**Properties of arsenic-doped crystals: substitution energy and maximum atomic spin moment**

The table below gives the substitution energy and maximum atomic spin moment of 10 arsenic-doped crystals, all calculated with r2SCAN in the unnamed code.

```
crystal      crystal structure                             defect  substitution energy (eV)  max. spin moment of an atom (μB)
ZrSiO4                  I4_1/a         As-doped, cell of 24 atoms                      9.38                             0.332
Sc2O3                     R-3c         As-doped, cell of 40 atoms                      9.07                             0.324
BaTiO3                    Amm2         As-doped, cell of 40 atoms                      8.39                             0.401
CaO                  rock salt         As-doped, cell of 32 atoms                      8.23                             0.467
PbTiO3                    P4mm         As-doped, cell of 30 atoms                      6.23                             0.314
Mg2Zn2HgSe5              I-4m2         As-doped, cell of 50 atoms                      3.18                             0.287
TiSiC2                      Cm         As-doped, cell of 40 atoms                      2.51                             0.110
In2Se3                       –  As-doped, sheet, cell of 30 atoms                      1.94                             0.332
Bi4Te3S3                     –  As-doped, sheet, cell of 20 atoms                      1.62                             0.240
Co                         hcp         As-doped, cell of 36 atoms                      0.10                             1.862
```

Of the crystals listed, As-doped ZrSiO4 has the highest substitution energy, at 9.38 eV, and As-doped Co the lowest, at 0.10 eV. Within this set, knowing the maximum atomic spin moment of a crystal says little about its substitution energy. The 5 crystals that contain oxygen have a mean substitution energy of 8.26 eV, against 1.87 eV for the others. The energies given are for neutral defects, with atoms added or removed by exchange with the pure elements.